### The band gaps of crystals that contain arsenic

The entries of the following table give the band gaps of 17 crystals that contain arsenic, as computed with PBE in GPAW. The crystal structures used here had been relaxed beforehand with PBEsol. The column for the mean atomic mass requires no calculation, as its values are determined by the chemical formula alone.

| crystal | structure | mean atomic mass (u) | band gap (eV) |
|---|---|---|---|
| Si2AsP3O14 | P1 | 22.40 | 3.852 |
| AlAsO4 | P3_221 | 27.65 | 4.104 |
| Al3GaAsP3 | Amm2 | 39.81 | 1.317 |
| Al4As3P | Pmm2 | 45.46 | 1.310 |
| Al2GaAs2P | P3m1 | 50.75 | 1.290 |
| Al3GaInAs2P3 | Pm | 50.83 | 1.015 |
| CoAsS | P2_13 | 55.30 | 0.906 |
| Al8Sb4As3P | R3m | 59.91 | 0.459 |
| ZnSiAs2 | I-42d | 60.83 | 1.173 |
| Ga2In2AsP3 | Pmm2 | 67.12 | 0.633 |
| Li4GaAu2As | R3m | 70.79 | 0.000 |
| Ga2In2As3P | Fmm2 | 78.10 | 0.166 |
| Ca4In4SbAs3 | R3m | 80.51 | 0.000 |
| NbAs | I4_1md | 83.91 | 0.000 |
| AlInSbAs | Pmm2 | 84.62 | 0.000 |
| In4SbAsP2 | Cm | 89.74 | 0.000 |
| Cs4NiPdAs4 | C2/m | 99.64 | 0.508 |

The band gap and the mean atomic mass broadly move in opposite directions. Where the band gap is larger, the mean atomic mass is usually lower. Comparing Cs4NiPdAs4 with Li4GaAu2As shows a departure from the tendency: Cs4NiPdAs4 has the larger band gap (0.508 eV versus 0.000 eV) but the higher mean atomic mass (99.64 u versus 70.79 u).